# Electron affinity, mean nearest-neighbour distance and band gap for a set of single layers

The table covers 16 single layers. Each row gives electron affinity, mean nearest-neighbour distance and band gap as calculated with PBE, using SIESTA 5.4.2.

```
crystal     electron affinity (eV)  mean nearest-neighbour distance (Å)  band gap (eV)
TaInP2Br2                     5.39                               2.5642          0.386
Sb2Se3                        4.94                               2.8847          0.610
PbCl2                         4.18                               2.9554          3.096
VCrCl6                        5.88                               2.3667          0.000
CuTe2Br                       4.28                               2.5551          0.838
GeSnBi4Te8                    4.33                               3.0955          0.739
Bi6Te6Se2S                    4.53                               3.0860          0.952
IrBr3                         3.81                               2.5225          1.703
BSb                           4.08                               2.1720          0.413
InI                           2.52                               3.2636          2.250
HfSn3Se8                      5.83                               2.7363          0.256
Zr2HfTeSe5                    4.98                               2.7223          0.153
Al2SeS                        3.73                               2.4215          2.143
Sc2TeSe2                      4.54                               2.7192          1.088
AlB2N3                        1.68                               1.5300          3.888
ZnSn2O3                       2.55                               2.1569          2.083
```

I see a tendency for the electron affinity to be smaller in crystals whose band gap is larger. Compare Sc2TeSe2 with BSb. The band gap is 1.088 eV for Sc2TeSe2 and 0.413 eV for BSb. The electron affinity is 4.54 eV and 4.08 eV. So Sc2TeSe2 has the larger band gap and yet the larger electron affinity. The band gap is largest for AlB2N3, at 3.888 eV, and smallest for VCrCl6, at 0.000 eV.